**Calculated band gap and maximum zone-centre phonon frequency without LO shift of crystals of space group P2/m**

Listed here are 14 crystals of space group P2/m together with their band gap and maximum zone-centre phonon frequency without LO shift, each obtained from a PBEsol calculation in VASP.

```
crystal    band gap (eV)  max. phonon at Γ, no LO shift (cm⁻¹)
GaAlSb2              0.0                                371.60
AuBiTe4              0.0                                162.16
MnFeCo2              0.0                                313.59
TiMo3                0.0                                278.40
Mn2CoNi              0.0                                318.83
Pb2SeS               0.1                                208.05
YScGaInN4            0.2                                621.93
ScAg2BiS4            0.6                                270.93
TiGe3O8              1.3                                808.81
NaMgHI2              2.3                               1235.87
ZrHf2GeO8            2.6                                789.51
NaMgHBr2             3.5                               1516.75
NaMgHCl2             4.0                               1662.09
NaLi2F3              7.5                                544.03
```

Taken as a whole, the table shows a tendency for the band gap to be larger in crystals whose maximum zone-centre phonon frequency without LO shift is higher. Not every pair follows the pattern. For GaAlSb2 and ScAg2BiS4, the maximum zone-centre phonon frequencies without LO shift are 371.60 cm⁻¹ and 270.93 cm⁻¹, so GaAlSb2 has the higher maximum zone-centre phonon frequency without LO shift, yet the band gaps are 0.0 eV and 0.6 eV, and the band gap of GaAlSb2 is the smaller one.

NaMgHI2 and NaLi2F3 form a further exception. The maximum zone-centre phonon frequency without LO shift of NaMgHI2 is higher (1235.87 cm⁻¹ versus 544.03 cm⁻¹), while its band gap (2.3 eV) is smaller than that of NaLi2F3 (7.5 eV). Among the 3 crystals that contain magnesium, the maximum zone-centre phonon frequency without LO shift averages 1471.57 cm⁻¹, while the others average 426.17 cm⁻¹.